**Calculated minimum direct gap and mean nearest-neighbour distance for films with (100) faces**

Listed below are the minimum direct gap and mean nearest-neighbour distance of 12 films with (100) faces. All values were calculated with r2SCAN using VASP.

```
crystal          crystal structure    film  minimum direct gap (eV)  mean nearest-neighbour distance (Å)
SnO2(100)                   rutile   9.7 Å                    2.198                               2.0328
CdAg2SiTe4(100)              I-42m   6.3 Å                    1.788                               2.6131
Al2PN(100)                   P-4m2  16.0 Å                    1.568                               2.0488
AlGa2Sb3(100)                 Imm2   8.7 Å                    1.007                               2.6488
HfTiO4(100)                  I-4m2   7.8 Å                    3.744                               1.9022
NaSbO3(100)                   Pnma   5.5 Å                    1.813                               1.9950
HfSnO4(100)                   C2/m   5.3 Å                    2.465                               2.0397
GaB2As3(100)                  Imm2   7.2 Å                    0.697                               2.1095
BSbO4(100)                     I-4  12.0 Å                    3.116                               1.5206
In5As4P(100)                 I-4m2   8.6 Å                    1.214                               2.5994
Sn4PbTe4Se(100)             I4/mmm   8.8 Å                    0.686                               2.9479
SiO2(100)                 I4_1/amd   5.3 Å                    5.075                               1.6794
```

SiO2(100) has the largest minimum direct gap of the table, 5.075 eV, and Sn4PbTe4Se(100) the smallest, 0.686 eV. Crystals with a larger minimum direct gap tend to have a smaller mean nearest-neighbour distance. An exception is CdAg2SiTe4(100): its minimum direct gap is larger than that of GaB2As3(100) (1.788 eV against 0.697 eV), yet its mean nearest-neighbour distance is larger (2.6131 Å against 2.1095 Å). Crystals that contain oxygen, 6 in number, have a mean minimum direct gap of 3.069 eV. For the others the mean is 1.160 eV.